For 10 crystals that contain vanadium, the phonon-limited resistivity at 300 K and product of resistivity and mean free path were calculated with PBEsol in the unnamed code. The values are collected in the following table. The mean atomic mass requires no calculation, since it is determined by the formula alone.

```
crystal  structure  resistivity from phonons at 300 K (μΩ cm)  resistivity × mean free path (×10⁻¹⁶ Ω m²)  mean atomic mass (u)
V3W         P4/mmm                                       14.6                                       4.308                 84.17
VWC2          Pmm2                                       28.2                                       7.520                 64.70
VRe      CsCl type                                        9.4                                       8.924                118.58
V2In        I4/mmm                                       16.2                                      12.110                 72.23
V5Sn          Cmmm                                       67.1                                      12.650                 62.24
ZrTiVC2        R3m                                       26.2                                      12.685                 42.81
Ta2VCN2       P3m1                                       23.6                                      12.839                 75.48
Zr2VC3       P-3m1                                       62.9                                      13.729                 44.90
VAs      NiAs type                                       41.5                                      16.893                 62.93
ZrTaVN3        P-6                                       43.6                                      19.130                 60.86
```

Of all entries, V5Sn shows the highest phonon-limited resistivity at 300 K and VRe the lowest, with values of 67.1 μΩ cm and 9.4 μΩ cm. For most pairs of crystals, the one with the higher phonon-limited resistivity at 300 K has the lower mean atomic mass. The trend does not hold for V5Sn and ZrTiVC2. Although the phonon-limited resistivity at 300 K of V5Sn is higher, at 67.1 μΩ cm compared with 26.2 μΩ cm, its mean atomic mass is higher: 62.24 u against 42.81 u.